Point defects in crystals that contain oxygen: maximum atomic spin moment, change in volume per atom and maximum gap near the Fermi level

Calculations with LDA, run in VASP 6.6.1, provide the maximum atomic spin moment, change in volume per atom and maximum gap near the Fermi level of the 6 point defects in crystals that contain oxygen listed below.

| crystal | crystal structure | defect | max. spin moment of an atom (μB) | change in volume (%) | max. gap near the Fermi level (eV) |
|---|---|---|---|---|---|
| Ba3ZrHf2O9 | P4/mmm | V-doped, cell of 30 atoms | 0.864 | -2.71 | 1.5 |
| HfTiO4 | P-42_1m | V-doped, cell of 24 atoms | 0.828 | -0.72 | 1.6 |
| Mg2NbAlO6 | R3 | Si-doped, cell of 40 atoms | 0.212 | -0.57 | 3.7 |
| MgZnO2 | P3m1 | Cu-doped, cell of 36 atoms | 0.579 | -0.19 | 1.1 |
| ZrHfO4 | P-4m2 | 6.25% N | 0.403 | 0.65 | 3.0 |
| Al3GaO6 | R3 | Zn-doped, cell of 40 atoms | 0.128 | 1.12 | 4.6 |

At the upper end of the range of maximum gaps near the Fermi level stands Zn-doped Al3GaO6 with 4.6 eV, and at the lower end Cu-doped MgZnO2 with 1.1 eV. As a rule, those crystals whose maximum atomic spin moment is larger have a maximum gap near the Fermi level that is smaller. An exception is V-doped Ba3ZrHf2O9 compared with Cu-doped MgZnO2. Its maximum atomic spin moment is larger: 0.864 μB versus 0.579 μB. Its maximum gap near the Fermi level is larger: 1.5 eV versus 1.1 eV.